The table lists the minimum direct gap, electron affinity and ionisation energy of 6 films with (110) faces, all calculated with MS2 in GPAW 26.7.0. The structures come from an earlier relaxation with r2SCAN.

| crystal | crystal structure | film | minimum direct gap (eV) | electron affinity (eV) | ionisation energy (eV) |
|---|---|---|---|---|---|
| LiCl(110) | rock salt | 3.6 Å | 5.79 | 1.5 | 7.3 |
| Li2Se(110) | antifluorite | 17.0 Å | 3.57 | 1.8 | 5.4 |
| AlN(110) | zinc blende | 6.2 Å | 3.01 | 3.0 | 5.8 |
| LiGaSe2(110) | I-42d | 10.4 Å | 2.83 | 3.4 | 6.2 |
| SnC(110) | zinc blende | 10.8 Å, H-capped | 1.66 | 3.0 | 4.6 |
| TiRhAs(110) | half-Heusler | 4.1 Å | 0.51 | 3.8 | 4.2 |

- The electron affinity is largest for TiRhAs(110) and smallest for LiCl(110): 3.8 eV against 1.5 eV.
- On the whole, the crystals with the larger minimum direct gap have the smaller electron affinity.
- The tendency fails for LiGaSe2(110) against SnC(110): the minimum direct gap of LiGaSe2(110) is larger (2.83 eV versus 1.66 eV), and still its electron affinity is larger (3.4 eV versus 3.0 eV).
- The mean electron affinity comes to 2.2 eV for the 3 crystals that contain lithium, against 3.3 eV for the rest.